Summary of density and volume per atom for elemental crystals

This table holds calculated density and volume per atom for 12 elemental crystals, obtained with PBEsol in the unnamed plane-wave code.

```
crystal,structure,density (g/cm³),volume per atom (Å³)
Pt,I4/mmm,21.31,15.20
Pt,P2_1/m,21.26,15.23
Co,fcc,9.34,10.48
Nb,fcc,8.49,18.17
Pb,diamond,8.34,41.26
Ga,I4/mmm,6.53,17.73
Ge,P4_32_12,5.92,20.37
P,I4_1/amd,3.58,14.36
Cl,Pm-3n,3.12,18.88
Sc,I4/mmm,3.06,24.39
Rb,Fmmm,1.61,88.31
K,hcp,0.91,71.34
```

Pt (I4/mmm) had the highest density, 21.31 g/cm³, and K the lowest, 0.91 g/cm³. Where the density was higher, the volume per atom was usually smaller. One exception was Nb: its density was higher than that of P (8.49 g/cm³ against 3.58 g/cm³), yet its volume per atom was larger (18.17 Å³ against 14.36 Å³). Nb was denser than P although it had the larger volume per atom, because its atoms were heavier on average (92.91 u against 30.97 u).